### Values of formation energy and volume per atom in crystals of space group C2/m

What follows is a table of formation energy and volume per atom for 7 crystals of space group C2/m, computed with r2SCAN+D3(BJ) in VASP.

```
crystal,formation energy (eV/atom),volume per atom (Å³)
InSbS3,-0.54,23.1
Ga3Te2Se,-0.48,28.9
ZrSeS,-1.72,24.2
InSbSe3,-0.46,26.1
ZrHf4Se10,-1.57,25.2
Ti2Sn3Se10,-0.73,24.7
InSbTe3,-0.26,31.9
```

Of the crystals in the table, InSbTe3 has the highest formation energy (−0.26 eV/atom) and ZrSeS the lowest formation energy (−1.72 eV/atom). There is a tendency for a larger volume per atom to go with a higher formation energy. It is a tendency, not a strict rule. An example that does not fit is ZrHf4Se10, whose volume per atom of 25.2 Å³ is larger than the 23.1 Å³ of InSbS3, while its formation energy, at −1.57 eV/atom, is lower than the −0.54 eV/atom of InSbS3. Look at InSbS3 −0.54 eV/atom, InSbSe3 −0.46 eV/atom, InSbTe3 −0.26 eV/atom, where just one element goes down the periodic table within its group. The formation energy increases throughout. Among the 3 crystals that contain indium, the formation energy averages −0.42 eV/atom, while the other crystals average −1.12 eV/atom.